The values in the following table, the minimum optical phonon frequency, volume per atom, formation energy and maximum zone-centre phonon frequency without LO shift of 11 crystals that contain vanadium, were obtained from SevenNet-l3i5 calculations in SevenNet 0.13.0.

| crystal | min. optical phonon at Γ (cm⁻¹) | volume per atom (Å³) | formation energy (eV/atom) | max. phonon at Γ, no LO shift (cm⁻¹) |
|---|---|---|---|---|
| TiV4CN4 (P3m1) | 108.3 | 8.95 | -1.07 | 831.0 |
| NbVSi3C5 (P3m1) | 65.7 | 11.42 | -0.05 | 829.9 |
| Zr2TiVC4 (Pmmm) | -26.8 | 11.53 | -0.59 | 717.9 |
| ZrVW2Si4 (Pm) | 83.4 | 14.71 | -0.35 | 448.3 |
| Li2NbVS6 (R-3) | -167.9 | 17.84 | -0.80 | 404.1 |
| TiVMnFe (P4mm) | 116.1 | 12.54 | -0.36 | 321.8 |
| V3Si (Fm-3m) | 186.3 | 12.99 | -0.39 | 294.6 |
| TiVSi (half-Heusler) | 166.3 | 17.55 | 0.31 | 289.3 |
| NbV2W3 (Cmmm) | 45.0 | 15.63 | -0.10 | 288.9 |
| VGeSn (Fdd2) | 15.4 | 17.83 | 0.09 | 272.7 |
| V2Pd3PtGe2 (Pm) | 52.8 | 15.01 | -0.34 | 227.8 |

At 831.0 cm⁻¹, the maximum zone-centre phonon frequency without LO shift of TiV4CN4 is the highest in the table. At the other end stands V2Pd3PtGe2, whose maximum zone-centre phonon frequency without LO shift of 227.8 cm⁻¹ is the lowest. Crystals with a higher maximum zone-centre phonon frequency without LO shift tend to have a smaller volume per atom. One exception is Li2NbVS6, which has a higher maximum zone-centre phonon frequency without LO shift than V2Pd3PtGe2 (404.1 cm⁻¹ against 227.8 cm⁻¹) but a larger volume per atom (17.84 Å³ against 15.01 Å³). The phonon frequencies are listed in the table, where an imaginary frequency appears as a negative value. A structure with such a value is not stable in this form.